The table lists the density, lattice parameter c and volume per atom of 9 crystals of the NiAs type, calculated with r2SCAN+rVV10 in the unnamed code.

```
crystal  density (g/cm³)  c (Å)  volume per atom (Å³)
InS                5.517  7.024                  22.1
TiGe               5.636  6.365                  17.8
CoS                6.189  5.211                  12.2
TiSe               6.208  6.740                  17.0
ZrC                6.608  5.297                  13.0
LaI                6.731  9.720                  32.8
NbN                8.376  5.569                  10.6
MoN                9.219  5.669                   9.9
TaC               13.763  5.508                  11.6
```

The lattice parameter c is largest for LaI (9.720 Å) and smallest for CoS (5.211 Å). For most crystals in the table, a larger lattice parameter c corresponds to a larger volume per atom. The trend is broken by MoN and CoS. With 5.669 Å, MoN has a larger lattice parameter c than CoS with 5.211 Å, but the volume per atom of MoN (9.9 Å³) is smaller than that of CoS (12.2 Å³).